**Calculated Young's modulus, mean nearest-neighbour distance and electronic permittivity for crystals that contain strontium**

The table lists Young's modulus, mean nearest-neighbour distance and electronic permittivity for 15 crystals that contain strontium, calculated with PBE in VASP.

| crystal | structure | Young's modulus (GPa) | mean nearest-neighbour distance (Å) | electronic relative permittivity |
|---|---|---|---|---|
| KSrBr3 | P4/mbm | 18 | 3.1293 | 2.724 |
| BaSr3S4 | Pm-3m | 74 | 3.0886 | 4.703 |
| Sr4SeS3 | Pm-3m | 76 | 3.0625 | 4.783 |
| SrLi4Te2Br2 | P4/mmm | 17 | 2.8037 | 3.843 |
| Ba3SrCl4F4 | I4mm | 48 | 2.7900 | 2.910 |
| SrMgS2 | R-3m | 84 | 2.7659 | 5.188 |
| Sr4H4Br3Cl | I4mm | 46 | 2.7362 | 3.764 |
| BaSr3F8 | Pm-3m | 76 | 2.5670 | 2.253 |
| Sr2CaO3 | P-3m1 | 146 | 2.5285 | 3.816 |
| Sr2P2CCl2 | C2/m | 24 | 2.3791 | 4.657 |
| BaSrZr2O6 | Fm-3m | 228 | 2.2752 | 4.731 |
| BaSrHf2O6 | Cmmm | 241 | 2.2359 | 4.505 |
| Sr2ZrTiO6 | Fm-3m | 237 | 2.1612 | 5.311 |
| BaSrTiSnO6 | Pmm2 | 200 | 2.1315 | 4.915 |
| SrTi2PbO6 | Pmm2 | 95 | 1.9968 | 5.387 |

The highest Young's modulus is found for BaSrHf2O6 and the lowest Young's modulus for SrLi4Te2Br2, at 241 GPa and 17 GPa. The Young's modulus and the mean nearest-neighbour distance largely run against each other: a higher Young's modulus usually comes with a smaller mean nearest-neighbour distance. One exception is Sr4SeS3 compared with Sr2P2CCl2: its Young's modulus is higher (76 GPa against 24 GPa), but its mean nearest-neighbour distance is larger (3.0625 Å against 2.3791 Å). The tendency also fails for BaSrZr2O6 and SrTi2PbO6. With Young's modulus values of 228 GPa and 95 GPa, BaSrZr2O6 has the higher Young's modulus, yet its mean nearest-neighbour distance, 2.2752 Å, is larger than that of SrTi2PbO6, 1.9968 Å. Of the crystals listed, 6 contain oxygen. Their mean Young's modulus is 191 GPa, compared with 51 GPa for the others.